# Density of states near the Fermi level, Fermi velocity and density of crystals that contain hafnium: calculated values

The density of states near the Fermi level, Fermi velocity and density of 6 crystals that contain hafnium have been calculated with PBEsol, using Quantum ESPRESSO. The results are collected in the following table.

| crystal | DOS within 0.2 eV of the Fermi level (states/eV per atom) | mean Fermi velocity (×10⁵ m/s) | density (g/cm³) |
|---|---|---|---|
| HfPt (CsCl type) | 0.8 | 6.5 | 17.42 |
| HfRh (CsCl type) | 0.9 | 5.7 | 13.88 |
| HfZnCu2 (Heusler) | 0.3 | 6.2 | 10.96 |
| HfNbC2 (P-6m2) | 0.5 | 4.6 | 10.60 |
| ZrHfC (R3m) | 0.5 | 3.9 | 9.53 |
| Sc3Hf (P-6m2) | 1.8 | 2.1 | 5.67 |

Of all entries, HfPt has the highest density, at 17.42 g/cm³, while Sc3Hf has the lowest, at 5.67 g/cm³. Crystals with a higher density tend to have a higher Fermi velocity as well. Against the trend, a higher density is found for HfRh than for HfZnCu2 (13.88 g/cm³ and 10.96 g/cm³), whereas the Fermi velocity of HfRh is lower: 5.7 ×10⁵ m/s, compared with 6.2 ×10⁵ m/s.